### Maximum atomic spin moment and gap between filled and empty levels of gallium vacancies: calculated values

The following table covers 6 gallium vacancies. The maximum atomic spin moment and gap between filled and empty levels given there were calculated in VASP with PBE+D3(BJ).

| crystal | crystal structure | defect | max. spin moment of an atom (μB) | gap between filled and empty levels (eV) |
|---|---|---|---|---|
| GaSBr | Pmmn | Ga vacancy, cell of 23 atoms | 0.2 | 0.18 |
| NbGaSe2S2 | Pm | Ga vacancy, cell of 23 atoms | 0.2 | 0.05 |
| GaBPN | P-6m2 | Ga vacancy, cell of 35 atoms | 0.6 | 0.02 |
| GaIn3Se3S | P3m1 | Ga vacancy, cell of 31 atoms | 0.1 | 0.00 |
| GaS | P6_3/mmc | Ga vacancy, cell of 31 atoms | 0.1 | 0.00 |
| GaInS2 | P-6m2 | Ga vacancy, cell of 31 atoms | 0.1 | 0.00 |

The gap between filled and empty levels and the maximum atomic spin moment tend to rise together: crystals with a larger gap between filled and empty levels mostly show a larger maximum atomic spin moment. This does not hold for the Ga vacancy in GaSBr and the Ga vacancy in GaBPN. The gap between filled and empty levels of the Ga vacancy in GaSBr is larger, at 0.18 eV against 0.02 eV, but its maximum atomic spin moment is smaller, at 0.2 μB against 0.6 μB.